All entries are calculated values: the minimum direct gap and effective hole mass of 9 crystals that contain oxygen, computed with PBE using FLEUR. Prior to these calculations, all structures were relaxed with PBEsol.

| crystal | minimum direct gap (eV) | hole mass (mₑ) |
|---|---|---|
| HfO2 (P4_2/mnm) | 4.046 | 2.2 |
| ZnSiO3 (Pnma) | 3.828 | 2.1 |
| ZrTiO4 (Cmmm) | 2.305 | 1.9 |
| YTaO4 (P2/c) | 4.490 | 1.8 |
| YAlO3 (P3m1) | 3.150 | 1.3 |
| Sr2TiSnO6 (Fm-3m) | 3.229 | 1.1 |
| ScGaO3 (cubic perovskite) | 2.145 | 0.7 |
| CaTi2PbO6 (Cmcm) | 1.202 | 0.5 |
| ZnO (P4_2/mnm) | 0.820 | 0.4 |

Effective hole mass and minimum direct gap are positively correlated in this set: crystals whose effective hole mass is larger mostly have a larger minimum direct gap. ZnSiO3 and YTaO4 run counter to this tendency. With 2.1 mₑ, ZnSiO3 has a larger effective hole mass than YTaO4 with 1.8 mₑ, but a smaller minimum direct gap: 3.828 eV compared with 4.490 eV. The effective hole mass ranges from 0.4 mₑ for ZnO to 2.2 mₑ for HfO2.